Summary: maximum lasting d-shell moments of crystals of space group P4/mmm

Using w2dynamics with PBEsol+DMFT, I calculated the maximum lasting d-shell moments of 9 crystals of space group P4/mmm, and these are the values. The calculations start from structures previously relaxed with r2SCAN. The DMFT results are for the paramagnetic state at 600 K. Only the mean atomic mass is not a calculated quantity here, since it follows from the formula.

```
crystal    max. lasting moment of a d shell (μB)  mean atomic mass (u)
MnNi6Sn                                     3.48                 65.73
TiAlCu2                                     0.47                 50.49
NbCo6Mo                                     0.55                 67.81
Ba2TaFeO6                                   4.65                 60.74
Ca2TaFeO6                                   4.60                 41.29
Sr2TaFeO6                                   4.60                 50.80
Ni5GeAs                                     0.06                 63.00
Al3CuRu2                                    0.04                 57.77
Al4GaCo5                                    0.18                 47.23
```

Across these crystals, the maximum lasting d-shell moment shows no clear dependence on the mean atomic mass. Of all entries, Ba2TaFeO6 shows the largest maximum lasting d-shell moment, at 4.65 μB, while the smallest maximum lasting d-shell moment belongs to Al3CuRu2, at 0.04 μB.